### Values of minimum direct gap, electron affinity and ionisation energy for films with (11-20) faces

The table below lists the minimum direct gap, electron affinity and ionisation energy of 12 films with (11-20) faces, calculated with HSE06@PBE in GPAW. The calculations start from structures previously relaxed with PBE.

```
crystal           crystal structure              film  minimum direct gap (eV)  electron affinity (eV)  ionisation energy (eV)
LiTaO3(11-20)                   R3c             5.2 Å                     5.61                   1.936                     7.5
Al2CS(11-20)                    R3m            10.4 Å                     1.82                   3.522                     5.3
RbKGeF6(11-20)                 P3m1            11.7 Å                     7.60                   2.113                     9.7
NaBiSeS(11-20)                  R3m             6.2 Å                     1.42                   3.795                     5.2
HgAs2O6(11-20)                P-31m             9.9 Å                     3.16                   5.064                     8.2
AgSbTeSe(11-20)                P3m1             8.5 Å                     1.53                   4.039                     5.4
GaP(11-20)                 wurtzite             9.7 Å                     2.55                   3.639                     5.9
BeCdHgTe3(11-20)               P3m1             6.7 Å                     1.98                   3.686                     5.7
BaSrF4(11-20)                  R-3m             8.6 Å                     7.47                   0.791                     8.3
K3BrCl2(11-20)                P-6m2             4.5 Å                     5.72                   1.587                     7.3
GaInN2(11-20)                   R3m             6.8 Å                     1.77                   4.525                     6.2
SiGe3(11-20)                    R3m  10.0 Å, H-capped                     1.61                   3.296                     4.8
```

At 9.7 eV, RbKGeF6(11-20) has the highest ionisation energy in the table, and SiGe3(11-20), at 4.8 eV, has the lowest. Across the table, the ionisation energy is usually higher where the minimum direct gap is larger. Compared with GaInN2(11-20), BeCdHgTe3(11-20) has a larger minimum direct gap (1.98 eV versus 1.77 eV) but a lower ionisation energy (5.7 eV versus 6.2 eV), contrary to the general pattern.